## Calculated longitudinal speed of sound, mean nearest-neighbour distance and elastic constant C11 of crystals of space group R3m

Below are 18 crystals of space group R3m with their longitudinal speed of sound, mean nearest-neighbour distance and elastic constant C11. All values were calculated with PET-MAD-S 1.6 using UPET.

```
crystal      longitudinal speed of sound (km/s)  mean nearest-neighbour distance (Å)  C11 (GPa)
Si3GeSn2N8                                 8.67                               1.9171      469.6
HfTa2NbC4                                  6.08                               2.2442      453.1
NbMoCN                                     6.91                               2.1555      393.0
YScAl2N4                                   8.98                               2.1679      390.0
HfTiN2                                     6.04                               2.0270      296.5
TiNbSiC                                    7.47                               2.2799      283.1
B4As2PN                                    8.03                               1.8567      259.0
TiNbN2                                     6.92                               1.9752      245.9
CdGeN2                                     5.49                               1.9243      183.8
Si12GeSn                                   7.06                               2.3721      152.7
Ga5As2P3                                   5.35                               2.3812      140.9
Al4Sb3As                                   4.80                               2.5942       98.0
In5Sb2As2P                                 3.88                               2.6629       86.0
In5Sb4As                                   3.65                               2.7694       79.1
AuSbTe2                                    2.89                               2.8885       78.3
Mg2BeCd4Se7                                3.93                               2.5291       72.7
Cd5Te2SeS2                                 3.54                               2.6281       70.1
NaSbTeSe                                   3.29                               2.9878       62.1
```

As a rule, a higher longitudinal speed of sound goes with a higher elastic constant C11, though not in every case. Compare B4As2PN with HfTa2NbC4: longitudinal speed of sound 8.03 km/s against 6.08 km/s, elastic constant C11 259.0 GPa against 453.1 GPa. The longitudinal speed of sound of B4As2PN is higher, yet its elastic constant C11 is lower.